**Calculated outward shift of the neighbours and maximum shift of a host atom for germanium vacancies in crystals that contain germanium**

The table lists the outward shift of the neighbours and maximum shift of a host atom of 14 germanium vacancies in crystals that contain germanium. We calculate all values with PBE in GPAW.

```
crystal    crystal structure                                                defect  mean outward shift of neighbours (Å)  max. shift of a host atom (Å)
Si3Ge5                 P-43m           Ge vacancy (next to 4 Ge), cell of 31 atoms                                -0.169                            0.2
GeSe                       –                   Ge vacancy, sheet, cell of 35 atoms                                 0.160                            0.2
MoGe2                   Pnma            Ge vacancy (8-fold site), cell of 23 atoms                                -0.071                            0.2
Si5Ge3                  C2/c  Ge vacancy (next to 1 Ge and 3 Si), cell of 31 atoms                                -0.152                            0.2
Si2Ge                     Pm            Ge vacancy (site 2 of 4), cell of 23 atoms                                -0.047                            0.3
Si7Ge5                    Cm            Ge vacancy (site 2 of 5), cell of 23 atoms                                -0.053                            0.4
Si2GeC                 P-4m2                          Ge vacancy, cell of 31 atoms                                -0.254                            0.5
Si13Ge3                  R3m            Ge vacancy (site 3 of 3), cell of 31 atoms                                -0.132                            0.5
Si3Ge7Sn2               P3m1            Ge vacancy (site 3 of 7), cell of 35 atoms                                -0.318                            0.7
Si2Ge3Sn                P3m1           Ge vacancy (next to 4 Si), cell of 23 atoms                                -0.618                            2.1
Si3Ge4Sn                  Pm  Ge vacancy (next to 3 Ge and 1 Si), cell of 31 atoms                                -0.587                            2.1
SiGe15                  P3m1           Ge vacancy (site 2 of 15), cell of 47 atoms                                -0.603                            2.2
SiGe4                   R-3m            Ge vacancy (site 1 of 4), cell of 29 atoms                                -0.608                            2.2
GeSnSe4                    –                   Ge vacancy, sheet, cell of 35 atoms                                -0.288                            2.3
```

- As a rule, the table shows a smaller maximum shift of a host atom for crystals whose outward shift of the neighbours is larger.
- The trend breaks for the Ge vacancy in Si7Ge5 and the Ge vacancy in Si3Ge5. Although the outward shift of the neighbours of the Ge vacancy in Si7Ge5 is larger (-0.053 Å, compared with -0.169 Å for the Ge vacancy in Si3Ge5), the maximum shift of a host atom of the Ge vacancy in Si7Ge5 is larger (0.4 Å, compared with 0.2 Å).
- Likewise, the Ge vacancy in GeSnSe4 does not follow the tendency when we compare it with the Ge vacancy in Si2Ge3Sn. Its outward shift of the neighbours is larger, -0.288 Å against -0.618 Å, but its maximum shift of a host atom is larger, 2.3 Å against 2.1 Å.
- The mean outward shift of the neighbours is -0.453 Å for the 4 crystals that contain tin, compared with -0.193 Å for the rest of the table.